### Crystals of space group P-42m that contain arsenic: mean nearest-neighbour distance, density and band gap from calculation

The table below lists the mean nearest-neighbour distance, density and band gap of 6 crystals of space group P-42m that contain arsenic, all calculated with PBE in GPAW.

```
crystal,mean nearest-neighbour distance (Å),density (g/cm³),band gap (eV)
B4BiSbAs2,2.174,6.6,0.63
Al4SbAsP2,2.459,3.2,0.62
AlGa2InAs4,2.517,4.8,0.25
In4SbAsP2,2.645,5.1,0.00
In4SbAs2P,2.659,5.2,0.00
In4Sb2AsP,2.690,5.3,0.00
```

Moving to entries with a larger mean nearest-neighbour distance, one usually finds that the band gap is smaller.